## Results for films that contain titanium: minimum direct gap and ionisation energy

The table lists minimum direct gap and ionisation energy for 10 films that contain titanium, calculated with HSEsol in VASP 6.6.1. Structures used in these calculations had been relaxed with PBEsol.

```
crystal	crystal structure	film	minimum direct gap (eV)	ionisation energy (eV)
TiSiN2O(010)	Cc	11.6 Å	3.125	6.07
TiGeO4(100)	Pmn2_1	5.8 Å	4.589	9.17
Ti4SeO7(100)	–	12 Å, Se at the surface	2.522	7.17
Sr2TiO4(001)	I4/mmm	18.8 Å	3.615	5.12
TiSiC2(11-20)	P3m1	4.9 Å	1.298	4.69
TiGe2O6(001)	C2	5.8 Å	4.144	8.36
HfTiO4(110)	I4_1md	4.7 Å	5.503	9.00
ZrTiO4(100)	I-4m2	7.8 Å	4.862	7.89
TiSiO4(100)	Cmmm	12.5 Å	2.738	8.78
TiO2(100)	Pbcn	9.1 Å	3.913	8.90
```

On the whole, ionisation energy follows minimum direct gap. Entries with a larger minimum direct gap mostly show a higher ionisation energy. The tendency does not hold for ZrTiO4(100) compared with TiO2(100). Although the minimum direct gap of ZrTiO4(100) is larger (4.862 eV against 3.913 eV), its ionisation energy, 7.89 eV, is lower than the 8.90 eV of TiO2(100). For the subset of 3 crystals that contain silicon, the average minimum direct gap is 2.387 eV. The complementary subset averages 4.164 eV.